### Maximum atomic spin moment, gap between filled and empty levels and distance to the site's neighbours of oxygen-doped crystals

Below are calculated maximum atomic spin moment, gap between filled and empty levels and distance to the site's neighbours for 8 oxygen-doped crystals. Method: PBE, program: VASP.

```
crystal    crystal structure                                                                defect  max. spin moment of an atom (μB)  gap between filled and empty levels (eV)  mean distance to neighbours (Å)
ScAlN2                  P3m1                                             O-doped, cell of 36 atoms                               0.1                                      0.00                            2.104
ScN              zinc blende                                             O-doped, cell of 32 atoms                               0.0                                      0.00                            2.144
BN                         –                                      O-doped, sheet, cell of 32 atoms                               0.1                                      0.00                            1.498
Mg2SiGeN4                 Pc                                             O-doped, cell of 32 atoms                               0.3                                      0.09                            2.027
Si2GeN4                I-42d                                             O-doped, cell of 28 atoms                               0.3                                      0.12                            1.922
Na2HCl                  C2/m  O-doped, +0.5% biaxial strain in the (10-10) plane, cell of 36 atoms                               0.6                                      0.16                            2.518
MgSiN2                   R3m                                             O-doped, cell of 28 atoms                               0.2                                      0.16                            1.894
Na3Ag2Cl5               R-3m                                             O-doped, cell of 30 atoms                               0.6                                      0.21                            2.592
```

As a rule, though with exceptions, the maximum atomic spin moment is larger where the gap between filled and empty levels is larger. This does not hold for O-doped MgSiN2 and O-doped Mg2SiGeN4, though: the gap between filled and empty levels of O-doped MgSiN2 is larger (0.16 eV compared with 0.09 eV), yet its maximum atomic spin moment is smaller than that of O-doped Mg2SiGeN4 (0.2 μB compared with 0.3 μB).